Table of volume per atom, net spin moment per atom, density and formation energy for crystals that contain strontium

For 10 crystals that contain strontium, the volume per atom, net spin moment per atom, density and formation energy were calculated with r2SCAN, using VASP 6.6.1, and are listed below.

| crystal | structure | volume per atom (Å³) | net moment per atom (μB) | density (g/cm³) | formation energy (eV/atom) |
|---|---|---|---|---|---|
| BaSrCo2O6 | P4/mmm | 11.5 | 0.6 | 6.338 | −1.93 |
| Sr2NiSeO6 | I4/m | 11.5 | 0.2 | 5.902 | −1.93 |
| SrHfFe2O6 | R32 | 11.5 | 1.0 | 6.836 | −2.44 |
| Sr2TiRuO6 | I4/m | 12.0 | 0.2 | 5.795 | −2.81 |
| SrNi2O6 | P-31m | 12.2 | 0.2 | 4.540 | −1.19 |
| SrCrInO4 | I4mm | 12.4 | 0.4 | 6.095 | −2.24 |
| Sr2TaFeO6 | P4/mmm | 12.7 | 0.5 | 6.636 | −2.93 |
| Sr4WMoO8 | Cmmm | 14.4 | 0.1 | 6.267 | −2.77 |
| Sr2LaRuO6 | R-3 | 14.8 | 0.3 | 5.736 | −2.67 |
| SrMnAuAs2 | I-4m2 | 22.1 | 0.8 | 7.369 | −0.72 |

- As a tendency, the crystals with the larger net spin moments per atom also have the higher densities.
- Sr2LaRuO6 and Sr4WMoO8 depart from this tendency. The net spin moment per atom of Sr2LaRuO6 is larger (0.3 μB against 0.1 μB), but its density is lower (5.736 g/cm³ against 6.267 g/cm³).
- SrHfFe2O6 shows the largest net spin moment per atom in the table, 1.0 μB. The smallest net spin moment per atom, 0.1 μB, belongs to Sr4WMoO8.